## Crystals of space group P3m1 that contain carbon: formation energy, mean nearest-neighbour distance and lattice parameter c

The data set contains 10 crystals of space group P3m1 that contain carbon. For each, the formation energy, mean nearest-neighbour distance and lattice parameter c were calculated with r2SCAN-L, using VASP.

| crystal | formation energy (eV/atom) | mean nearest-neighbour distance (Å) | c (Å) |
|---|---|---|---|
| HfTi2SiC4 | -0.3118 | 1.9880 | 10.619 |
| Zr2HfSiC4 | -0.2953 | 2.0613 | 11.057 |
| HfTa2SiC4 | -0.1272 | 2.0146 | 11.137 |
| HfV2SiC4 | -0.1188 | 1.9420 | 10.136 |
| ZrTa2SiC4 | -0.1100 | 2.0143 | 11.231 |
| VMoSi2C4 | 0.0017 | 1.9073 | 10.727 |
| VWSi2C4 | 0.0156 | 1.9073 | 10.754 |
| TaWSi2C4 | 0.0535 | 1.9452 | 11.087 |
| NbWSi2C4 | 0.0651 | 1.9403 | 11.102 |
| WMoSi2C4 | 0.1366 | 1.9242 | 11.092 |

Across the table, the formation energy mostly falls as the mean nearest-neighbour distance rises, though not in every case. One case that departs from this is NbWSi2C4, whose mean nearest-neighbour distance of 1.9403 Å exceeds the 1.9073 Å of VMoSi2C4, while its formation energy of 0.0651 eV/atom is higher than the 0.0017 eV/atom of VMoSi2C4.

A second departure from the tendency appears in the comparison of HfTa2SiC4 with HfTi2SiC4. Here HfTa2SiC4 has the larger mean nearest-neighbour distance (2.0146 Å versus 1.9880 Å), whereas its formation energy, -0.1272 eV/atom, is higher than the -0.3118 eV/atom computed for HfTi2SiC4. Moving down the group gives a mean nearest-neighbour distance that increases without exception: VWSi2C4 1.9073 Å, NbWSi2C4 1.9403 Å, TaWSi2C4 1.9452 Å.